**A table of formation energy and volume per atom for crystals that contain titanium**

This table shows the formation energy and volume per atom of 17 crystals that contain titanium. None of the values is measured: all were calculated in SevenNet with SevenNet-l3i5.

```
crystal	formation energy (eV/atom)	volume per atom (Å³)
TiZnAu6 (P4/mmm)	-0.1858	17.503
TiTaRu2 (Heusler)	-0.5680	15.386
TiV2MoN4 (P-3m1)	-1.0274	9.519
TiO2 (C2/m)	-3.0560	12.229
BaCaTi2O6 (Pmm2)	-3.0841	12.719
TiTa2Si4Ge2 (C222)	-0.4275	15.188
Ti3TaSi4 (Pmmm)	-0.4543	15.124
TiPd7 (Fm-3m)	-0.3283	15.364
TiSiGe (C2/c)	-0.5020	15.094
Zr2TiAl (R-3m)	-0.1799	19.922
TiPd2IrSi4 (Pm)	-0.4921	14.824
TiCo6Ge6 (P6/mmm)	-0.3356	12.998
HfTiO4 (P2_1)	-3.2492	10.801
TiO2 (I4_1/amd)	-3.0486	11.732
Sr2TiO4 (I4/mmm)	-3.0542	13.972
ZrHfTi2O8 (P-4m2)	-3.1050	10.807
HfTi3O8 (Imm2)	-3.1327	11.198
```

Crystals with a higher formation energy tend to have a larger volume per atom as well. We should not read too much into this tendency. For TiCo6Ge6 the formation energy is −0.3356 eV/atom and for TiTaRu2 it is −0.5680 eV/atom, so TiCo6Ge6 has the higher formation energy. Its volume per atom, however, is smaller, at 12.998 Å³ against 15.386 Å³. Likewise, TiV2MoN4 has a higher formation energy than BaCaTi2O6 (−1.0274 eV/atom and −3.0841 eV/atom), and still its volume per atom is smaller, at 9.519 Å³ for TiV2MoN4 and 12.719 Å³ for BaCaTi2O6. If we take the 7 crystals that contain oxygen, their mean formation energy is −3.1043 eV/atom. For the remaining crystals it is −0.4501 eV/atom. The formation energy ranges from −3.2492 eV/atom for HfTiO4 to −0.1799 eV/atom for Zr2TiAl.